## Computed electron affinity and ionisation energy across films that contain germanium

For 8 films that contain germanium, the electron affinity and ionisation energy were calculated in GPAW at the LDA level and are listed below. The crystal structures had been relaxed with PBE before these calculations.

| crystal | crystal structure | film | electron affinity (eV) | ionisation energy (eV) |
|---|---|---|---|---|
| GeSnO4(010) | Pmn2_1 | 9.3 Å | 7.0 | 8.35 |
| Si4GeC(010) | Cm | 7.2 Å | 5.0 | 5.08 |
| ZnGeP2(110) | I-42d | 7.8 Å | 4.9 | 5.52 |
| SnGeSiC(11-20) | P3m1 | 7.5 Å | 4.7 | 4.79 |
| Ge4H(0001) | – | 13 Å, H-capped, H at the surface | 4.3 | 4.32 |
| GeTe(001) | Pnma | 8.5 Å | 4.1 | 4.78 |
| GeSnSb2Te5(010) | Cm | 6.2 Å | 3.9 | 4.66 |
| SiGe(010) | Amm2 | 9.9 Å, H-capped | 3.7 | 4.59 |

Of all entries, GeSnO4(010) has the largest electron affinity at 7.0 eV, while SiGe(010) has the smallest at 3.7 eV. Ionisation energy and electron affinity tend to rise together here, with some exceptions. Compare GeSnSb2Te5(010) with Ge4H(0001). The ionisation energy of GeSnSb2Te5(010) is higher (4.66 eV against 4.32 eV), yet its electron affinity (3.9 eV) is smaller than that of Ge4H(0001) (4.3 eV).